Table of maximum atomic spin moments, crystals of space group C2/m

The table below lists maximum atomic spin moments for 7 crystals of space group C2/m, calculated with PBEsol in VASP 6.6.1. Mean atomic mass is fixed by composition and is listed for reference, not as a result.

```
crystal    mean atomic mass (u)  max. spin moment of an atom (μB)
RbCr5S8                      43                              2.87
Al5FeCu4                     44                              0.76
Sr2MnTeO6                    45                              4.30
MnCo2Ni3                     58                              3.03
Cr2CoSe4                     68                              2.87
MnBi2Se4                    113                              4.18
Co2NiPt3                    127                              1.86
```

Maximum atomic spin moment ranges from 0.76 μB for Al5FeCu4 to 4.30 μB for Sr2MnTeO6. Sorted by maximum atomic spin moment, the mean atomic mass values are scattered without a clear pattern.